### Calculated outward shift of the neighbours, maximum gap near the Fermi level and defect formation energy, point defects in crystals that contain arsenic

This entry records the outward shift of the neighbours, maximum gap near the Fermi level and defect formation energy of 10 point defects in crystals that contain arsenic. The values came from PBE calculations run in GPAW.

| crystal | crystal structure | defect | mean outward shift of neighbours (Å) | max. gap near the Fermi level (eV) | defect formation energy (eV) |
|---|---|---|---|---|---|
| Al2AsP | P-4m2 | Al-on-P antisite, cell of 32 atoms | 0.1 | 0.25 | 3.99 |
| AlGa4As5 | Cm | Ga vacancy (site 3 of 4), cell of 29 atoms | −0.2 | 0.50 | 3.42 |
| Ga3AlAs4 | Pm | As vacancy (site 2 of 4), cell of 31 atoms | −0.2 | 0.27 | 3.24 |
| GaInAs2 | P-4m2 | As vacancy, +1.5% biaxial strain in the (001) plane, cell of 31 atoms | −0.1 | 0.42 | 2.59 |
| LiBeAs | P4/nmm | Be vacancy, cell of 47 atoms | 0.0 | 1.06 | 1.15 |
| As4Se3S3 | – | As-on-S antisite (site 2 of 3), sheet, cell of 30 atoms | −0.1 | 0.66 | 1.12 |
| Li3As | Fm-3m | Li vacancy (next to 4 As and 4 Li), cell of 63 atoms | −0.4 | 1.15 | 0.56 |
| AlGa2As3 | Pm | Ga-on-Al antisite (site 2 of 2), cell of 24 atoms | 0.0 | 0.49 | 0.28 |
| Al8As5P3 | Cm | As-on-P antisite (site 2 of 3), cell of 32 atoms | 0.1 | 1.40 | 0.27 |
| GaAlAs2 | Pmc2_1 | Al-on-Ga antisite, cell of 32 atoms | 0.0 | 0.93 | −0.29 |

Crystals with a larger maximum gap near the Fermi level mostly had a lower defect formation energy. The Be vacancy in LiBeAs and the Ga-on-Al antisite in AlGa2As3 were one exception. Although the Be vacancy in LiBeAs had the larger maximum gap near the Fermi level (1.06 eV, against 0.49 eV for the Ga-on-Al antisite in AlGa2As3), its defect formation energy of 1.15 eV was higher than the 0.28 eV of the Ga-on-Al antisite in AlGa2As3. The defect energies were calculated for neutral defects, with atoms exchanged with the pure elements.